The values below are lattice parameter c and density of states near the Fermi level of 13 crystals of space group P4mm that contain nitrogen, computed with PBEsol as implemented in the unnamed plane-wave code.

| crystal | c (Å) | DOS within 0.2 eV of the Fermi level (states/eV per atom) |
|---|---|---|
| Ti2TaWN2 | 7.78 | 0.81 |
| HfV3CN3 | 8.50 | 0.76 |
| Zr2Nb2CN | 9.09 | 0.68 |
| Cd2Co3Ni3N2 | 7.57 | 0.65 |
| HfTi2RuN4 | 8.53 | 0.53 |
| ZrHfTi2N4 | 8.74 | 0.38 |
| Ti3NbCN3 | 8.53 | 0.38 |
| HfTi3CN3 | 8.66 | 0.35 |
| Zr2Nb2CN3 | 9.01 | 0.34 |
| Hf2Nb2CN3 | 8.97 | 0.32 |
| Nb2CrWN2 | 7.52 | 0.32 |
| Ti3SiCN3 | 8.33 | 0.30 |
| HfTiCN | 8.86 | 0.25 |

No clear tendency links the density of states near the Fermi level of these crystals to their lattice parameter c. Averaged over the 8 crystals that contain carbon, the lattice parameter c is 8.74 Å, compared with 8.03 Å for the rest.